Calculated elastic constant C13, minimum optical phonon frequency and elastic constant C11 of crystals of space group P4/mmm

This table gives elastic constant C13, minimum optical phonon frequency and elastic constant C11 for 6 crystals of space group P4/mmm. None of these values are measured. They come from PBEsol calculations carried out in ABINIT. Keep in mind that the mean atomic mass is taken from the formula and is not an outcome of the calculations.

```
crystal    C13 (GPa)  min. optical phonon at Γ (cm⁻¹)  mean atomic mass (u)  C11 (GPa)
RbKIBr          3.56                               28                  82.8      21.73
ZrTaCN        116.25                              177                  74.5     563.95
Ba2ZrPbO6      74.00                               71                  66.9     275.45
TiTaCN        122.39                              216                  63.7     596.80
ScInN2        126.94                              150                  46.9     381.14
ScGaN2        134.30                              103                  35.7     429.66
```

Looking at the elastic constant C11 column, the largest value is 596.80 GPa for TiTaCN and the smallest is 21.73 GPa for RbKIBr. The elastic constant C11 and the minimum optical phonon frequency tend to go together in this table: a higher elastic constant C11 usually comes with a higher minimum optical phonon frequency. ScGaN2 and ScInN2 go against this trend. ScGaN2 has the higher elastic constant C11 of the two (429.66 GPa against 381.14 GPa), yet its minimum optical phonon frequency (103 cm⁻¹) is lower than that of ScInN2 (150 cm⁻¹).